Crystals that contain aluminium and their minimum direct gap, maximum zone-centre phonon frequency without LO shift and formation energy

For 11 crystals that contain aluminium, the table gives minimum direct gap, maximum zone-centre phonon frequency without LO shift and formation energy. The values come from r2SCAN calculations run in the unnamed code. The mean atomic mass follows directly from each formula and is not a result of the calculations.

| crystal | minimum direct gap (eV) | max. phonon at Γ, no LO shift (cm⁻¹) | mean atomic mass (u) | formation energy (eV/atom) |
|---|---|---|---|---|
| ScAlO3 (R-3c) | 4.5 | 771.24 | 23.99 | −3.4835 |
| Cs3AlF6 (Fm-3m) | 7.4 | 565.07 | 53.97 | −3.4125 |
| LuAl3O6 (R3) | 6.0 | 751.89 | 35.19 | −3.3661 |
| ZnAlInO4 (R3m) | 2.4 | 695.01 | 38.74 | −2.2900 |
| AlN (zinc blende) | 4.8 | 662.95 | 20.49 | −1.6097 |
| Al2GaInN4 (Pm) | 2.1 | 739.23 | 36.82 | −0.9297 |
| GaAlN2 (R-3m) | 3.6 | 714.93 | 31.18 | −0.7953 |
| AlP (wurtzite) | 2.9 | 438.38 | 28.98 | −0.7438 |
| Al4CdAs4Te (R3m) | 1.3 | 372.34 | 64.76 | −0.5547 |
| AlGa2In2As5 (R3m) | 0.4 | 364.78 | 77.07 | −0.4347 |
| AlCuTe2 (I-42d) | 1.7 | 319.30 | 86.43 | −0.4268 |

The largest minimum direct gap in the table belongs to Cs3AlF6, at 7.4 eV, and the smallest to AlGa2In2As5, at 0.4 eV. Crystals with a larger minimum direct gap mostly have a lower formation energy. Compare LuAl3O6 with ScAlO3. LuAl3O6 has the larger minimum direct gap, 6.0 eV against 4.5 eV, and still its formation energy of −3.3661 eV/atom is higher than the −3.4835 eV/atom of ScAlO3. Another case runs against the tendency. The minimum direct gap of GaAlN2 (3.6 eV) is larger than that of ZnAlInO4 (2.4 eV), whereas the formation energy of GaAlN2 (−0.7953 eV/atom) is higher than the formation energy of ZnAlInO4 (−2.2900 eV/atom). A mean minimum direct gap of 1.6 eV holds for the 3 crystals that contain indium, against 4.0 eV for the rest.